**Computed band gap, density and volume per atom of crystals that contain cadmium**

Below are band gap, density and volume per atom of 14 crystals that contain cadmium. They come from LDA calculations run in GPAW.

| crystal | structure | band gap (eV) | density (g/cm³) | volume per atom (Å³) |
|---|---|---|---|---|
| CsCdF3 | cubic perovskite | 3.134 | 5.99 | 16.8 |
| Cd2SeS | Pmn2_1 | 0.609 | 5.51 | 25.3 |
| In2CdSe4 | P-42m | 0.831 | 5.79 | 26.9 |
| Al3Cd5 | F222 | 0.000 | 7.12 | 18.8 |
| ZnCdTe2 | P3m1 | 0.751 | 6.08 | 29.5 |
| CdO | wurtzite | 0.000 | 6.92 | 15.4 |
| MgZn4CdO6 | R3 | 0.915 | 5.76 | 11.9 |
| Mg3Zn2Cd3S8 | Pm | 1.792 | 3.83 | 21.6 |
| CdAg | Fd-3m | 0.000 | 10.54 | 17.4 |
| Y2CdHg | P4/mmm | 0.000 | 8.52 | 23.9 |
| MgCd | Pmma | 0.000 | 5.84 | 19.4 |
| CdSn2Se2S | P3m1 | 0.000 | 6.40 | 23.3 |
| MgZnCd2Se4 | P3m1 | 0.919 | 5.21 | 25.1 |
| Mg6ZnCdS8 | Cmmm | 0.820 | 3.55 | 17.0 |

- On the whole, the band gap drops as the density rises.
- The tendency does not hold for CsCdF3 and Mg6ZnCdS8. CsCdF3 has a higher density (5.99 g/cm³ vs. 3.55 g/cm³). Its band gap is nonetheless larger (3.134 eV vs. 0.820 eV).
- With a density of 5.99 g/cm³, CsCdF3 nearly matches ZnCdTe2 at 6.08 g/cm³. The band gap is 3.134 eV for CsCdF3 but 0.751 eV for ZnCdTe2.

Whether all of these crystals can be made is not shown by the calculations. Some exist only on paper.